Listed here are 12 crystals that contain tin together with their volume per atom and band gap, each obtained from a PBEsol+D3 calculation in GPAW 26.7.0.

| crystal | structure | volume per atom (Å³) | band gap (eV) |
|---|---|---|---|
| SnO2 | rutile | 12.0 | 1.1 |
| CaCdSn2O6 | R3 | 13.0 | 2.0 |
| SnO2 | CdI2 type | 13.0 | 1.9 |
| CaSnO3 | R-3 | 13.2 | 3.2 |
| BaSnO3 | cubic perovskite | 13.9 | 1.0 |
| SnC | zinc blende | 15.7 | 0.9 |
| CdSnO2 | P4mm | 16.1 | 0.3 |
| Zn2GeSnAs4 | I-4 | 23.1 | 0.2 |
| CdSnP2 | I-42d | 24.4 | 0.5 |
| Cd2SnPbP4 | I-4 | 25.0 | 0.0 |
| MgSnAs2 | P3m1 | 26.8 | 0.0 |
| Ba3SnO | Pm-3m | 31.2 | 0.0 |

In general, the band gap tends to be smaller where the volume per atom is larger, though not in every case. Not every pair follows the pattern. For CaSnO3 and SnO2 (rutile), the volumes per atom are 13.2 Å³ and 12.0 Å³, so CaSnO3 has the larger volume per atom, yet the band gaps are 3.2 eV and 1.1 eV, and the band gap of CaSnO3 is the larger one. The 7 crystals that contain oxygen have a mean volume per atom of 16.1 Å³, and the others one of 23.0 Å³.